## Calculated net spin moment per atom, density, lattice parameter a and Fermi velocity of crystals with the Heusler structure

For 6 crystals with the Heusler structure, the net spin moment per atom, density, lattice parameter a and Fermi velocity given below were calculated with LDA in the unnamed plane-wave code.

| crystal | net moment per atom (μB) | density (g/cm³) | a (Å) | mean Fermi velocity (×10⁵ m/s) |
|---|---|---|---|---|
| MnCo2Sb | 1.36 | 9.76 | 5.853 | 2.52 |
| AlCo2Mo | 0.46 | 8.38 | 5.758 | 2.09 |
| AlFe2Mo | 0.18 | 8.28 | 5.732 | 1.89 |
| MnGaCo2 | 1.01 | 9.31 | 5.571 | 1.88 |
| MnAlCo2 | 1.00 | 7.70 | 5.564 | 1.49 |
| MnCo2Si | 1.25 | 7.99 | 5.507 | 4.39 |

No crystal in the table exceeds MnCo2Sb in density, at 9.76 g/cm³, and none falls below MnAlCo2, at 7.70 g/cm³. Crystals with a larger lattice parameter a tend to have a higher density as well. Compared with MnGaCo2, AlCo2Mo has a larger lattice parameter a (5.758 Å against 5.571 Å) but a lower density (8.38 g/cm³ against 9.31 g/cm³), contrary to the trend. A mean density of 8.12 g/cm³ is found for the 3 crystals that contain aluminium, compared with 9.02 g/cm³ for all others. Calculated with LDA, volumes are usually slightly below measured values and densities slightly above.